# Comparison of band gaps across crystals that contain arsenic

The table lists the band gaps of 9 crystals that contain arsenic, calculated with G0W0@PBEsol in VASP. All structures had been relaxed with r2SCAN before these calculations. The mean atomic mass is not a computed result. It follows from the chemical formula.

```
crystal              mean atomic mass (u)  band gap (eV)
Mg4AsBr3Cl2 (P-62m)                    48           3.65
AlAs (wurtzite)                        51           2.35
Al2In2AsP3 (Amm2)                      56           1.86
Ga2AsP (P-4m2)                         61           1.65
AlGa2As3 (Cc)                          65           1.58
Al4SbAsP2 (P-42m)                      46           1.19
AlGa2SbAs2 (Pm)                        73           0.88
GaInAsP (Pmm2)                         73           0.83
KSnAs (P6_3mc)                         78           0.50
```

Mg4AsBr3Cl2 shows the largest band gap of the set, 3.65 eV, and KSnAs the smallest, 0.50 eV. Where the band gap is larger, the mean atomic mass is mostly lower. The trend does not hold for Al2In2AsP3 against Al4SbAsP2. Although Al2In2AsP3 has a larger band gap, 1.86 eV compared with 1.19 eV, its mean atomic mass of 56 u is higher than the 46 u of Al4SbAsP2.